This data set lists the band gap and lattice parameter a of 9 crystals with the fluorite structure, all calculated with LDA in VASP.

| crystal | band gap (eV) | a (Å) |
|---|---|---|
| CaCl2 | 4.5 | 6.5275 |
| BaCl2 | 5.3 | 7.1654 |
| BeCl2 | 1.8 | 5.8713 |
| HfS2 | 0.0 | 6.1077 |
| WSi2 | 0.0 | 5.8160 |
| RhSn2 | 0.0 | 6.2781 |
| SrCl2 | 5.1 | 6.8125 |
| BaH2 | 0.9 | 6.1827 |
| IrSn2 | 0.0 | 6.3138 |

In general, the band gap follows the lattice parameter a: where the lattice parameter a is larger, the band gap is usually larger too. One departure from this trend is IrSn2: its lattice parameter a of 6.3138 Å is larger than that of BeCl2 (5.8713 Å), yet its band gap, 0.0 eV, is smaller than the 1.8 eV of BeCl2. Taken together, the 4 crystals in the table that contain chlorine reach a mean band gap of 4.2 eV, while the others average 0.2 eV.